**Crystals that contain lead: density and volume per atom**

For 10 crystals that contain lead I calculated the density and volume per atom with LDA, using VASP 6.6.1, and collected the results below.

| crystal | density (g/cm³) | volume per atom (Å³) |
|---|---|---|
| RbPbIBrCl (Pmmm) | 4.496 | 39.516 |
| SnPbBi2 (P-6m2) | 8.200 | 37.659 |
| SnPbTeSe (P3m1) | 5.907 | 37.423 |
| Si5Ge2Pb5 (P3m1) | 7.017 | 26.065 |
| ZnPbS2 (R3m) | 5.659 | 24.700 |
| Ta3Pb3Se4S2 (P321) | 9.560 | 22.355 |
| Ta3PbS6 (P6_3/mcm) | 7.534 | 20.772 |
| Zr2TiSnPb4O12 (I4mm) | 8.514 | 13.359 |
| PbTiO3 (P4mm) | 8.383 | 12.007 |
| TiVPb2O6 (P4/mmm) | 8.842 | 11.440 |

Density and volume per atom tend to move in opposite directions here. The crystals with a higher density mostly show a smaller volume per atom. Compare SnPbBi2 and ZnPbS2: SnPbBi2 has a density of 8.200 g/cm³ and ZnPbS2 one of 5.659 g/cm³, so SnPbBi2 has the higher density. Its volume per atom is larger, though: 37.659 Å³ for SnPbBi2, 24.700 Å³ for ZnPbS2. Density is mean atomic mass over volume per atom. For SnPbBi2 the volume per atom is larger than for ZnPbS2, but the mean atomic mass is higher too, 186.0 u against 84.2 u, and by enough to make SnPbBi2 the denser of the two. The density runs from 4.496 g/cm³ for RbPbIBrCl up to 9.560 g/cm³ for Ta3Pb3Se4S2. Splitting the table: 3 crystals contain titanium, and their mean density is 8.580 g/cm³, against 6.910 g/cm³ for the remaining ones.